**Calculated mean nearest-neighbour distances for crystals of two elements**

Using UPET with PET-OMAD-S, the mean nearest-neighbour distances were calculated for 10 crystals of two elements. The table below shows what came out. The column with the mean atomic mass is different from the others, because it depends only on the formula and not on any calculation.

```
crystal  structure  mean nearest-neighbour distance (Å)  mean atomic mass (u)
BaS      rock salt                               3.1728                  84.7
LaIn2         Imma                               3.0709                 122.8
HfSn2       P6_222                               2.9776                 138.6
MgAg2         C2/m                               2.8297                  80.0
PtSi          Pmma                               2.5959                 111.6
VRu      CsCl type                               2.5717                  76.0
Pd2Si        P-62m                               2.4545                  80.3
Si3Ge         P3m1                               2.3660                  39.2
ZrO2        P2_1/c                               2.0814                  41.1
SiO2        P6_222                               1.6172                  20.0
```

As a rule, crystals with a larger mean nearest-neighbour distance also have a higher mean atomic mass, though the rule does not hold in every case. We can see an exception when we compare BaS with HfSn2. BaS has the larger mean nearest-neighbour distance (3.1728 Å against 2.9776 Å), and yet its mean atomic mass of 84.7 u is lower than the 138.6 u of HfSn2. Among these crystals, the mean nearest-neighbour distance is largest for BaS, where it reaches 3.1728 Å. It is smallest for SiO2, at 1.6172 Å.